Calculations with r2SCAN in VASP 6.6.1 provided the density of states near the Fermi level, mean nearest-neighbour distance, work function and surface energy of 9 films that contain tungsten, which are listed in the table below.

```
crystal        crystal structure    film  DOS within 0.2 eV of the Fermi level (states/eV per atom)  mean nearest-neighbour distance (Å)  work function (eV)  surface energy (J/m²)
W6C5(110)                   C2/m  13.1 Å                                                      0.368                                2.070               4.222                  2.199
WMoN2(11-20)               P-6m2   7.1 Å                                                      0.531                                2.112               4.501                  2.044
Ta2W2CN3(100)               Imm2   7.3 Å                                                      0.441                                2.122               4.697                  3.121
VWSi4(110)                  C2/m   5.9 Å                                                      0.603                                2.486               4.966                  2.347
NiW(110)                  P4/mmm   7.5 Å                                                      0.899                                2.525               4.389                  2.923
TiCu2AgW(110)               I4mm   7.7 Å                                                      0.879                                2.588               4.133                  1.843
WGe2(100)                 I4/mmm   8.3 Å                                                      0.493                                2.630               4.849                  2.040
TaW2Mo2(100)                C2/m  12.9 Å                                                      0.644                                2.660               4.343                  3.656
TiW(100)                    Cmmm   9.4 Å                                                      1.345                                2.668               3.795                  2.823
```

The table shows a tendency for the density of states near the Fermi level to be higher in crystals whose mean nearest-neighbour distance is larger. The comparison of WGe2(100) with VWSi4(110) departs from the trend: the mean nearest-neighbour distance is 2.630 Å for WGe2(100) and 2.486 Å for VWSi4(110), but the density of states near the Fermi level is 0.493 states/eV per atom and 0.603 states/eV per atom, so WGe2(100) has the lower value. Another counterexample is given by TaW2Mo2(100) and NiW(110). With 2.660 Å, the mean nearest-neighbour distance of TaW2Mo2(100) is larger than the 2.525 Å of NiW(110), whereas the density of states near the Fermi level of TaW2Mo2(100), 0.644 states/eV per atom, is lower than that of NiW(110), 0.899 states/eV per atom.